# Minimum direct gaps for a set of crystals of four elements

rSCAN calculations in GPAW give the minimum direct gaps of the 11 crystals of four elements listed here. Before these calculations, all structures had been relaxed with HSE06. The mean atomic mass is not a calculated result but follows from the formula.

```json
[
  {"crystal": "ZnCu2SiTe4 (I-42m)", "mean atomic mass (u)": 91.4, "minimum direct gap (eV)": 0.604},
  {"crystal": "BaNbNO2 (P4mm)", "mean atomic mass (u)": 55.2, "minimum direct gap (eV)": 2.281},
  {"crystal": "HfZn2SiO6 (R3)", "mean atomic mass (u)": 43.3, "minimum direct gap (eV)": 4.168},
  {"crystal": "Li6PIO5 (F-43m)", "mean atomic mass (u)": 21.5, "minimum direct gap (eV)": 6.129},
  {"crystal": "Li6PBrO5 (F-43m)", "mean atomic mass (u)": 17.9, "minimum direct gap (eV)": 6.128},
  {"crystal": "Ba2ZrSnO6 (P4/mmm)", "mean atomic mass (u)": 58.1, "minimum direct gap (eV)": 3.378},
  {"crystal": "Hf4PdPt3Ge4 (P-43m)", "mean atomic mass (u)": 141.3, "minimum direct gap (eV)": 0.985},
  {"crystal": "AlAuHg2S4 (I-42m)", "mean atomic mass (u)": 94.2, "minimum direct gap (eV)": 0.378},
  {"crystal": "SrNbNO2 (P4mm)", "mean atomic mass (u)": 45.3, "minimum direct gap (eV)": 2.504},
  {"crystal": "Au2SiPbS4 (I222)", "mean atomic mass (u)": 94.7, "minimum direct gap (eV)": 1.833},
  {"crystal": "Sc2In2P3F3 (C2)", "mean atomic mass (u)": 46.9, "minimum direct gap (eV)": 0.892}
]
```

The minimum direct gap is largest for Li6PIO5 and smallest for AlAuHg2S4, at 6.129 eV and 0.378 eV. A higher mean atomic mass tends to go with a smaller minimum direct gap. Ba2ZrSnO6 and Sc2In2P3F3 run against this: Ba2ZrSnO6 has the higher mean atomic mass (58.1 u against 46.9 u), yet its minimum direct gap is larger (3.378 eV against 0.892 eV). The 6 crystals that contain oxygen have a mean minimum direct gap of 4.098 eV, the others one of 0.938 eV.